### Exercise: distance to the site's neighbours and substitution energy across antimony-doped crystals

Using VASP with PBEsol, distance to the site's neighbours and substitution energy were computed for 11 antimony-doped crystals, and these values make up the table below.

| crystal | crystal structure | defect | mean distance to neighbours (Å) | substitution energy (eV) |
|---|---|---|---|---|
| Al4AsP3 | R3m | Sb-doped, cell of 32 atoms | 2.565 | 1.1 |
| Ru | hcp | Sb-doped, cell of 36 atoms | 2.735 | 0.9 |
| GeSnTe2 | R3m | Sb-doped, cell of 32 atoms | 3.072 | 0.5 |
| W2Si3Ge | P2/m | Sb-doped, cell of 24 atoms | 2.729 | 1.8 |
| NbO | Pm-3m | Sb-doped, cell of 24 atoms | 2.252 | 3.8 |
| MgPb2 | P-6m2 | Sb-doped, cell of 24 atoms | 3.314 | 0.0 |
| Cs2AgBiBr6 | Fm-3m | Sb-doped, cell of 40 atoms | 2.792 | 0.4 |
| Pb2TeS | P4/mmm | Sb-doped, cell of 32 atoms | 3.059 | 1.2 |
| PdPtS2 | Pmm2 | Sb-doped, cell of 32 atoms | 2.586 | 0.7 |
| Mg4ZnO5 | R-3m | Sb-doped, cell of 40 atoms | 2.264 | 7.8 |
| Te5Se4 | P1 | Sb-doped, cell of 36 atoms | 2.913 | 0.2 |

- If the rows are compared pairwise, the one with the higher substitution energy usually has the smaller distance to the site's neighbours.
- Against the tendency, Sb-doped Pb2TeS combines a higher substitution energy than Sb-doped PdPtS2 (1.2 eV against 0.7 eV) with a distance to the site's neighbours that is larger (3.059 Å against 2.586 Å).
- The substitution energy ranges from 0.0 eV for Sb-doped MgPb2 up to 7.8 eV for Sb-doped Mg4ZnO5.

We treat the defects as neutral and take their energies for exchange of atoms with the pure elements.